## Computed bulk modulus and elastic constant C13 of crystals that contain rubidium

Here are 17 crystals that contain rubidium with their bulk modulus and elastic constant C13, calculated with PBEsol using GPAW 26.7.0. The mean atomic mass in the table is not a calculated result. It follows directly from the formula.

```
crystal	bulk modulus (GPa)	C13 (GPa)	mean atomic mass (u)
RbLuF4 (R-3m)	58	34	56.07
RbInSe2 (R-3m)	40	24	89.56
CsRbF2 (P4/mmm)	33	8	64.09
RbLuTe2 (R-3m)	31	19	128.91
RbMg4As2P (P4/mmm)	29	9	45.44
RbAgCl2 (P4/mmm)	29	12	66.06
RbBiTe2 (R-3m)	28	19	137.41
RbSnAs (P6_3mc)	28	16	93.03
CsRbSnF6 (P3m1)	24	15	50.12
Rb2ScInSe4 (I-42m)	23	11	80.82
Rb2Ca2SbAs (P4mm)	21	14	74.63
RbKS (P4/nmm)	18	14	52.21
Rb2SnPbI6 (P4/mmm)	18	4	125.82
CsRbCa2I6 (P4/mmm)	17	6	105.99
Rb4HgP2 (R-3m)	16	8	86.34
CsRbH2 (R-3m)	12	7	55.10
Cs2RbI3 (I4/mmm)	10	3	122.00
```

- There is a tendency for a higher bulk modulus to come with a higher elastic constant C13.
- CsRbF2 doesn't follow this. Its bulk modulus is higher than that of CsRbSnF6 (33 GPa against 24 GPa), yet its elastic constant C13, 8 GPa, is lower than the 15 GPa of CsRbSnF6.
- The same goes for RbMg4As2P compared with Rb2Ca2SbAs. Its bulk modulus is higher, 29 GPa versus 21 GPa, but its elastic constant C13, at 9 GPa, is lower than the 14 GPa of Rb2Ca2SbAs.
- In terms of elastic constant C13, the range runs from 3 GPa for Cs2RbI3 up to 34 GPa for RbLuF4.